Below are the formation energy, volume per atom and net spin moment per atom outside the frozen 4f shells of 7 crystals that contain europium. They were calculated, not measured. The method was PBE+U, and the program was VASP 6.6.1.

\begin{tabular}{lrrrr}
\hline
crystal & structure & formation energy (eV/atom) & volume per atom (Å³) & net moment per atom, without frozen 4f (μB) \\
\hline
SmEuAl2 & Pbcm & -0.29 & 26.13 & 1.837 \\
Pr4Eu3Ir3 & P6\_3mc & -0.40 & 30.64 & 2.172 \\
Sm2Eu3Sn3 & P6\_3/mcm & -0.63 & 33.97 & 2.781 \\
Eu5Dy5Ge6 & Amm2 & -0.64 & 28.16 & 2.278 \\
Li8Nd5Eu2Ge10 & Cmmm & -0.64 & 21.10 & 0.000 \\
EuTb2Cr2O7 & C2/m & -3.18 & 12.47 & 0.000 \\
Ba2Sm4EuO9 & R3 & -3.49 & 18.09 & 0.438 \\
\hline
\end{tabular}

In most pairs of crystals, the one with the higher formation energy also has the larger volume per atom. SmEuAl2 and Sm2Eu3Sn3 go against this tendency. SmEuAl2 has the higher formation energy, −0.29 eV/atom against −0.63 eV/atom. Yet its volume per atom is smaller, 26.13 Å³ against 33.97 Å³. Sm2Eu3Sn3 and Li8Nd5Eu2Ge10 have nearly the same formation energy, −0.63 eV/atom and −0.64 eV/atom. Their volumes per atom differ clearly, 33.97 Å³ against 21.10 Å³.